Using Quantum ESPRESSO with PBEsol, we computed volume per atom, density of states near the Fermi level and density for 11 crystals that contain lanthanum. The values follow. The column of mean atomic mass needs no calculation, since the formula fixes it.

| crystal | structure | volume per atom (Å³) | mean atomic mass (u) | DOS within 0.2 eV of the Fermi level (states/eV per atom) | density (g/cm³) |
|---|---|---|---|---|---|
| LaAu2 | P6/mmm | 23.124 | 177.6 | 0.8 | 12.75 |
| LaRu3SiSb | P-6m2 | 18.086 | 98.7 | 0.8 | 9.06 |
| LaTiPb | P6_3/mmc | 24.413 | 131.3 | 1.1 | 8.93 |
| La2Hg | I4/mmm | 30.096 | 159.5 | 1.3 | 8.80 |
| LaNiO3 | cubic perovskite | 10.837 | 49.1 | 0.3 | 7.53 |
| LaGe2 | P6/mmm | 23.239 | 94.7 | 0.7 | 6.77 |
| LaB2 | P6/mmm | 13.347 | 53.5 | 0.6 | 6.66 |
| La6InCdC2 | P4/mmm | 27.529 | 108.5 | 1.0 | 6.54 |
| LaNiSi2 | Cmcm | 17.506 | 63.4 | 0.4 | 6.02 |
| NaLaTiNbO6 | F-43m | 12.051 | 39.9 | 0.2 | 5.49 |
| NaLaTi2S6 | P4/mmm | 20.640 | 45.0 | 0.2 | 3.62 |

A larger volume per atom mostly goes with a higher density of states near the Fermi level. An exception: NaLaTi2S6 has the larger volume per atom (20.640 Å³ against 13.347 Å³ for LaB2) but a lower density of states near the Fermi level (0.2 states/eV per atom against 0.6 states/eV per atom). The largest volume per atom belongs to La2Hg (30.096 Å³), the smallest to LaNiO3 (10.837 Å³).